In this example we computed the gap between filled and empty levels and distance to the site's neighbours of 10 chromium-doped crystals. Every calculation used r2SCAN and was run in the unnamed code.

| crystal | crystal structure | defect | gap between filled and empty levels (eV) | mean distance to neighbours (Å) |
|---|---|---|---|---|
| MgO | rock salt | Cr-doped, cell of 54 atoms | 1.143 | 2.1501 |
| CdSe | wurtzite | Cr-doped, cell of 36 atoms | 0.000 | 2.5406 |
| ZnS | wurtzite | Cr-doped, cell of 36 atoms | 0.000 | 2.3874 |
| PbSe | rock salt | Cr-doped, cell of 54 atoms | 0.000 | 2.7995 |
| Mo3Te4 | R-3 | Cr-doped, cell of 28 atoms | 0.028 | 2.6810 |
| SiO2 | P4_2/mnm | Cr-doped, cell of 48 atoms | 0.595 | 1.8677 |
| Cu2ZnSnS4 | I-42m | Cr-doped, cell of 40 atoms | 0.158 | 2.3801 |
| CaV2O5 | Pmmn | Cr-doped, cell of 32 atoms | 0.240 | 1.6858 |
| Ta2O5 | Cmmm | Cr-doped, cell of 28 atoms | 1.188 | 1.8818 |
| SnO2 | P4_2/mnm | Cr-doped, cell of 24 atoms | 0.586 | 1.9493 |

We compared Cr-doped SiO2 and Cr-doped Ta2O5, which had nearly the same distance to the site's neighbours: 1.8677 Å and 1.8818 Å. Their gap between filled and empty levels came out clearly different, at 0.595 eV and 1.188 eV. Next we compared the distance to the site's neighbours with the gap between filled and empty levels. Crystals with a larger distance to the site's neighbours mostly had a smaller gap between filled and empty levels, though not in every case. The trend did not hold for every pair. Cr-doped MgO had the larger distance to the site's neighbours (2.1501 Å against 1.6858 Å), yet its gap between filled and empty levels (1.143 eV) was larger than that of Cr-doped CaV2O5 (0.240 eV). The mean gap between filled and empty levels was 0.750 eV for the 5 crystals that contain oxygen and 0.037 eV for all the others.